We calculated formation energy and mean nearest-neighbour distance for 11 crystals with the cubic perovskite structure with PET-MAD-S 1.6+D3(BJ), using UPET, and put the results in the table below. The mean atomic mass is fixed by the formula alone and isn't an output of the calculations.

| crystal | mean atomic mass (u) | formation energy (eV/atom) | mean nearest-neighbour distance (Å) |
|---|---|---|---|
| CsMgF3 | 42.8 | -3.5184 | 2.261 |
| CsCdF3 | 60.5 | -2.7737 | 2.413 |
| RbCdF3 | 51.0 | -2.7581 | 2.378 |
| CsPbCl3 | 89.3 | -1.8273 | 3.055 |
| RbMgF3 | 33.4 | -3.6094 | 2.186 |
| KMgF3 | 24.1 | -3.6467 | 2.143 |
| CsPbBr3 | 116.0 | -1.6499 | 3.194 |
| KCdF3 | 41.7 | -2.7218 | 2.361 |
| CsPbI3 | 144.2 | -1.3812 | 3.411 |
| CsPbF3 | 79.4 | -2.7412 | 2.606 |
| NaCdF3 | 38.5 | -2.5052 | 2.344 |

CsPbI3 has the largest mean nearest-neighbour distance here, 3.411 Å. At the other end is KMgF3, with 2.143 Å. In most cases, a crystal with a higher mean atomic mass also has a larger mean nearest-neighbour distance. CsMgF3 and KCdF3 don't follow the trend. The mean atomic mass of CsMgF3 is 42.8 u, that of KCdF3 41.7 u, yet CsMgF3 has the smaller mean nearest-neighbour distance: 2.261 Å against 2.361 Å. Here's a clean series where only one element changes down the group: NaCdF3 2.344 Å, KCdF3 2.361 Å, RbCdF3 2.378 Å, CsCdF3 2.413 Å. Mean nearest-neighbour distance climbs at each step.